Here I collect 14 films with (11-20) faces and give their electron affinity, band gap and ionisation energy, each calculated with PBEsol using GPAW. For the structures themselves I relied on a prior relaxation with r2SCAN.

```
crystal             crystal structure    film  electron affinity (eV)  band gap (eV)  ionisation energy (eV)
Zn2BeS3(11-20)                   P3m1   5.5 Å                   3.639           2.61                    6.25
Mg4Se3S(11-20)                  P-6m2   6.7 Å                   3.426           2.29                    5.72
MgZnO2(11-20)                    P3m1   4.9 Å                   3.494           2.19                    5.68
YTlS2(11-20)                     R-3m   7.9 Å                   2.991           1.84                    4.83
NaYS2(11-20)                     R-3m   5.9 Å                   2.985           1.56                    4.54
Ga3InSb2As2(11-20)               P3m1   4.3 Å                   3.658           1.50                    5.15
ZnHgTeSe(11-20)                  P3m1   6.5 Å                   4.136           1.39                    5.52
ZnHgSeS(11-20)                    R3m   8.1 Å                   4.483           1.22                    5.71
HgGeS(11-20)                     P3m1  10.7 Å                   4.191           1.02                    5.21
GaInSbP(11-20)                   P3m1   8.4 Å                   3.781           1.00                    4.78
GaBP2(11-20)                      R3m   7.1 Å                   4.519           0.81                    5.33
AlSb(11-20)                  wurtzite   6.5 Å                   4.496           0.63                    5.13
Ga2AsN(11-20)                    P3m1   5.4 Å                   4.520           0.57                    5.09
Si3Ge2SnC2(11-20)                P3m1   7.2 Å                   4.430           0.34                    4.77
```

I find the largest band gap for Zn2BeS3(11-20), 2.61 eV, and the smallest for Si3Ge2SnC2(11-20), 0.34 eV. Crystals with a larger electron affinity mostly have a smaller band gap. Compare Zn2BeS3(11-20) with NaYS2(11-20). Although Zn2BeS3(11-20) has the larger electron affinity, 3.639 eV against 2.985 eV, its band gap of 2.61 eV is larger than that of NaYS2(11-20), 1.56 eV. Compare Zn2BeS3(11-20) with Ga3InSb2As2(11-20). With 3.639 eV and 3.658 eV, the two are almost alike in electron affinity, yet the band gap is 2.61 eV for Zn2BeS3(11-20) and 1.50 eV for Ga3InSb2As2(11-20). The 6 crystals that contain sulfur have a mean band gap of 1.76 eV, the others one of 1.05 eV.